### Calculated values of change in volume per atom, distance to the site's neighbours and maximum gap near the Fermi level for point defects in crystals that contain aluminium

Listed below are 8 point defects in crystals that contain aluminium. For each, the change in volume per atom, distance to the site's neighbours and maximum gap near the Fermi level were obtained by calculation with PBEsol in VASP.

```
crystal     crystal structure                                                             defect  change in volume (%)  mean distance to neighbours (Å)  max. gap near the Fermi level (eV)
Al2O3                     R-3                                         Cl-doped, cell of 40 atoms                 5.333                            2.360                               5.102
ScZnAlO4                  R3m                                         Sn-doped, cell of 28 atoms                 4.635                            2.084                               2.003
AlN                 rock salt                                                            12.5% C                 2.055                            2.039                               3.651
Ti2AlNi2Sb                R3m                                         Zr-doped, cell of 24 atoms                 1.580                            2.775                               0.468
GaAlN2                   P3m1  O-doped, −2% biaxial strain in the (0001) plane, cell of 36 atoms                 0.774                            1.968                               2.461
Al4GaB3P8                  Cm                                                           12.5% Si                 0.293                            2.227                               0.433
AlGaInAs3                Pmm2                                                             25% Zn                -0.518                            2.441                               0.377
AlGaAsP                  Fmm2                                                             25% Ni                -3.039                            2.244                               0.634
```

The change in volume per atom ranges from -3.039 % for AlGaAsP with 25% Ni to 5.333 % for Cl-doped Al2O3. A larger change in volume per atom goes, as a rule, with a larger maximum gap near the Fermi level. Of Al4GaB3P8 with 12.5% Si and AlGaAsP with 25% Ni, it is Al4GaB3P8 with 12.5% Si that has the larger change in volume per atom (0.293 %, against -3.039 % for AlGaAsP with 25% Ni). Its maximum gap near the Fermi level, however, is smaller: 0.433 eV against 0.634 eV. The 4 crystals that contain gallium have a mean change in volume per atom of -0.623 %. For the remaining crystals the mean is 3.401 %.